The table below lists the substitution energy, change in volume per atom and density of states near the Fermi level of 11 tellurium-doped crystals, all calculated with PBEsol in the unnamed code.

\begin{tabular}{lrrrrr}
\hline
crystal & crystal structure & defect & substitution energy (eV) & change in volume (\%) & DOS within 0.4 eV of the Fermi level (states/eV per atom) \\
\hline
La6Bi3SbAs2 & C2/m & Te-doped, cell of 36 atoms & -1.60 & -0.315 & 0.2 \\
CaCdBiF & P4/nmm & Te-doped, cell of 32 atoms & -0.23 & 0.680 & 0.1 \\
InAgSe2 & R-3m & Te-doped, cell of 52 atoms & 0.41 & 0.835 & 0.4 \\
Bi2Se & P-3m1 & Te-doped, cell of 36 atoms & 0.33 & 0.948 & 0.5 \\
Ga2InSb2As & P3m1 & Te-doped, cell of 24 atoms & -0.19 & 1.119 & 0.1 \\
Nb3Se4 & P6\_3/m & Te-doped, cell of 42 atoms & 1.32 & 1.355 & 0.4 \\
Cu3AsSe4 & I-42m & Te-doped, cell of 32 atoms & 0.35 & 1.382 & 0.4 \\
Ti5Se4 & I4/m & Te-doped, cell of 27 atoms & 1.03 & 1.469 & 0.7 \\
MgSnAs2 & R3m & Te-doped, cell of 28 atoms & -0.46 & 2.290 & 0.1 \\
Zr2S & CdI2 type & Te-doped, cell of 27 atoms & 3.31 & 2.516 & 0.6 \\
Ta2WMoP4 & Amm2 & Te-doped, cell of 24 atoms & 3.13 & 2.977 & 0.3 \\
\hline
\end{tabular}

Crystals with a higher substitution energy mostly show a higher density of states near the Fermi level too, although not every pair need follow this. The trend does not hold for Te-doped Ta2WMoP4 and Te-doped Bi2Se. Although the substitution energy of Te-doped Ta2WMoP4 is higher (3.13 eV versus 0.33 eV), its density of states near the Fermi level (0.3 states/eV per atom) is lower than that of Te-doped Bi2Se (0.5 states/eV per atom). Averaged over the 5 crystals that contain selenium, the density of states near the Fermi level is 0.5 states/eV per atom. For the remaining crystals it is 0.2 states/eV per atom. The defects considered here are neutral. Their energies are given for atoms exchanged with the pure elements.